Calculations with PBEsol in GPAW 26.7.0 were carried out for 7 films with (11-20) faces. The table lists the resulting minimum direct gap, surface energy, electron affinity and ionisation energy.

```
crystal           crystal structure   film  minimum direct gap (eV)  surface energy (J/m²)  electron affinity (eV)  ionisation energy (eV)
MgHgSe2(11-20)                  R3m  8.6 Å                    1.393                  0.335                    4.44                     5.8
CdS(11-20)                 wurtzite  4.1 Å                    2.334                  0.352                    3.82                     6.2
Al2CO(11-20)                  P-6m2  6.9 Å                    2.459                  1.322                    3.03                     5.3
BaAlSiH(11-20)                 P3m1  8.6 Å                    0.688                  0.926                    3.25                     3.7
ZnCd2Te2S(11-20)               P3m1  6.5 Å                    1.576                  0.319                    3.83                     5.4
LiBC(11-20)                P6_3/mmc  8.2 Å                    1.271                  2.951                    3.42                     4.6
AlIn2P3(11-20)                 P3m1  8.1 Å                    1.580                  0.763                    4.01                     5.4
```

The surface energy ranged from 0.319 J/m² for ZnCd2Te2S(11-20) to 2.951 J/m² for LiBC(11-20). Crystals with a higher surface energy generally had a smaller electron affinity. The trend did not hold for MgHgSe2(11-20) compared with ZnCd2Te2S(11-20). Although MgHgSe2(11-20) had the higher surface energy (0.335 J/m² versus 0.319 J/m²), its electron affinity (4.44 eV) was larger than that of ZnCd2Te2S(11-20) (3.83 eV).